**Worked example: minimum optical phonon frequency and longitudinal speed of sound of crystals that contain zirconium**

Consider the following 11 crystals that contain zirconium. Their minimum optical phonon frequency and longitudinal speed of sound were calculated using SevenNet 0.13.0 at the SevenNet-l3i5 level, and the results are given in the table.

```
crystal             min. optical phonon at Γ (cm⁻¹)  longitudinal speed of sound (km/s)
Ba3Zr2HfO9 (P-3m1)                               81                               6.405
Zr2HfSiO8 (Cmmm)                                 95                               7.565
Ba3Zr2SnO9 (Cmmm)                                76                               6.505
ZrTi2NbO8 (C222)                                 61                               6.875
ZrHfCN (P4/mmm)                                 155                               6.774
ZrHfTiN3 (Imm2)                                 129                               6.892
ZrHf (R-3m)                                      64                               3.692
LuYZrTa (Pmm2)                                   52                               3.537
Mg2ZrTiO6 (P4/mmm)                             -307                               8.373
ZrW3Si5 (Cm)                                     64                               5.216
Zr2HfNbO8 (Amm2)                                 62                               5.498
```

No clear tendency links the longitudinal speeds of sound to the minimum optical phonon frequencies of these crystals. If we group together the 3 crystals that contain titanium, their minimum optical phonon frequencies average -39 cm⁻¹. The other crystals average 81 cm⁻¹. The minimum optical phonon frequency is highest for ZrHfCN (155 cm⁻¹) and lowest for Mg2ZrTiO6 (-307 cm⁻¹). Before going further, check the phonon frequencies in the table for negative values. By convention these denote imaginary frequencies, which show that the structure is not stable as it stands.